Crystals of three elements: band gap and effective electron mass

This table covers 9 crystals of three elements. Listed are band gap and effective electron mass, calculated at the PBEsol level with FLEUR MaX-R8.1. Geometries come from an earlier relaxation with r2SCAN.

| crystal | band gap (eV) | electron mass (mₑ) |
|---|---|---|
| CsCaBr3 (cubic perovskite) | 4.3 | 0.3 |
| NbRhPb (half-Heusler) | 0.8 | 0.2 |
| LuInN2 (I4_1/amd) | 1.1 | 0.1 |
| VFeBi (half-Heusler) | 0.3 | 0.6 |
| BaSr5O6 (P-62m) | 2.8 | 0.7 |
| Pb2SeS (P-4m2) | 0.4 | 0.4 |
| CaHgF4 (P4/nmm) | 2.0 | 0.5 |
| TiRhAs (half-Heusler) | 0.8 | 0.6 |
| TiZnN2 (P3m1) | 1.0 | 1.6 |

TiZnN2 has the largest effective electron mass, 1.6 mₑ, and LuInN2 the smallest, 0.1 mₑ. The data show no consistent pattern between effective electron mass and band gap.